**Table of change in volume per atom, substitution energy and distance to the site's neighbours for bromine-doped crystals**

The table lists the change in volume per atom, substitution energy and distance to the site's neighbours of 10 bromine-doped crystals. I calculated all values with PBE in VASP.

```json
[
  {"crystal": "CuBiSeO", "crystal structure": "P4/nmm", "defect": "Br-doped, cell of 32 atoms", "change in volume (%)": 3.739, "substitution energy (eV)": 0.114, "mean distance to neighbours (Å)": 3.2662},
  {"crystal": "Cd3TeSeS", "crystal structure": "P3m1", "defect": "Br-doped, cell of 36 atoms", "change in volume (%)": 2.752, "substitution energy (eV)": 0.319, "mean distance to neighbours (Å)": 2.9956},
  {"crystal": "Mg4Te2SeS", "crystal structure": "Pm", "defect": "Br-doped, cell of 32 atoms", "change in volume (%)": 1.604, "substitution energy (eV)": 1.268, "mean distance to neighbours (Å)": 2.9188},
  {"crystal": "Mg4TeSe3", "crystal structure": "R3m", "defect": "Br-doped, −3% biaxial strain in the (0001) plane, cell of 32 atoms", "change in volume (%)": 1.216, "substitution energy (eV)": 1.658, "mean distance to neighbours (Å)": 2.7822},
  {"crystal": "SrCl2", "crystal structure": "fluorite", "defect": "Br-doped, cell of 24 atoms", "change in volume (%)": 1.212, "substitution energy (eV)": 0.521, "mean distance to neighbours (Å)": 3.1152},
  {"crystal": "Na3Ag2Cl5", "crystal structure": "R-3m", "defect": "Br-doped, cell of 30 atoms", "change in volume (%)": 1.164, "substitution energy (eV)": 0.414, "mean distance to neighbours (Å)": 2.9391},
  {"crystal": "LuBi2ClO4", "crystal structure": "P4/mmm", "defect": "Br-doped, cell of 32 atoms", "change in volume (%)": 1.048, "substitution energy (eV)": 0.297, "mean distance to neighbours (Å)": 3.6451},
  {"crystal": "Hf2S", "crystal structure": "P6_3/mmc", "defect": "Br-doped, cell of 24 atoms", "change in volume (%)": 1.014, "substitution energy (eV)": 2.485, "mean distance to neighbours (Å)": 2.7481},
  {"crystal": "KNbSe2", "crystal structure": "P6_3/mmc", "defect": "Br-doped, −2% biaxial strain in the (0001) plane, cell of 32 atoms", "change in volume (%)": 0.908, "substitution energy (eV)": 1.454, "mean distance to neighbours (Å)": 2.7351},
  {"crystal": "Sn2SbCl", "crystal structure": "R-3m", "defect": "Br-doped, cell of 28 atoms", "change in volume (%)": 0.879, "substitution energy (eV)": 0.184, "mean distance to neighbours (Å)": 3.2625}
]
```

Crystals with a higher substitution energy mostly have a smaller distance to the site's neighbours. Br-doped Mg4TeSe3 does not follow this: its substitution energy is higher than that of Br-doped KNbSe2 (1.658 eV against 1.454 eV), yet its distance to the site's neighbours is larger (2.7822 Å against 2.7351 Å). The largest distance to the site's neighbours in the table belongs to Br-doped LuBi2ClO4 (3.6451 Å), the smallest to Br-doped KNbSe2 (2.7351 Å). The defects are neutral, and their energies are for atoms exchanged with the pure elements.